The table below lists the elastic constant C13, elastic constant C12 and Poisson's ratio of 9 crystals that contain zinc, calculated with PBEsol in VASP 6.6.1.

```
crystal     structure  C13 (GPa)  C12 (GPa)  Poisson's ratio
ZnGa2SiAs4      I-42m      52.60      51.05           0.2484
MgZn2Se3        P-3m1      47.26      50.75           0.2731
ZnAlSbSe          R3m      31.93      35.15           0.2866
MgZnSe2          R-3m      42.95      51.76           0.2919
K4ZnAs2          R-3m       7.24       9.71           0.2935
Zn5Te3Se2         R3m      32.68      37.90           0.3012
BaZnAsF        P4/nmm      38.93      25.79           0.3226
ZnCd2Te2Se      I-4m2      40.72      26.78           0.3391
Ca2ZnO3         P-3m1      80.65     114.96           0.3397
```

Looking at the Poisson's ratio, ZnGa2SiAs4 is at the low end of the table with 0.2484 and Ca2ZnO3 at the high end with 0.3397. Knowing the Poisson's ratio of a crystal in this table tells you little about its elastic constant C12. ZnCd2Te2Se and Ca2ZnO3 have nearly the same Poisson's ratio (0.3391 and 0.3397) but clearly different elastic constants C12 (26.78 GPa and 114.96 GPa).